**How crystals of space group C2/m that contain nickel compare in formation energy and density**

For 10 crystals of space group C2/m that contain nickel, the formation energy and density were calculated with PET-OMat-S in UPET 0.3.1, and the table gathers the results.

```
crystal     formation energy (eV/atom)  density (g/cm³)
MnCoNi2                          0.013            8.473
Fe2Ni                            0.012            8.265
NiCu7                           -0.001            8.989
FeNi3                           -0.040            9.163
Fe3NiPt2                        -0.102           12.945
Ni2PdSb4                        -0.206            8.385
AlCo2Ni                         -0.211            7.420
Al3Ni                           -0.236            4.098
Ni5S8                           -0.274            4.601
Co2Ni3Si10                      -0.419            4.893
```

A higher density generally goes with a higher formation energy here, although individual crystals may not follow it. The rule does not hold for every pair. Fe3NiPt2 has a higher density than MnCoNi2 (12.945 g/cm³ against 8.473 g/cm³), yet a lower formation energy (-0.102 eV/atom against 0.013 eV/atom). Among the 3 crystals that contain iron, the mean density is 10.124 g/cm³, compared with 6.694 g/cm³ among the others.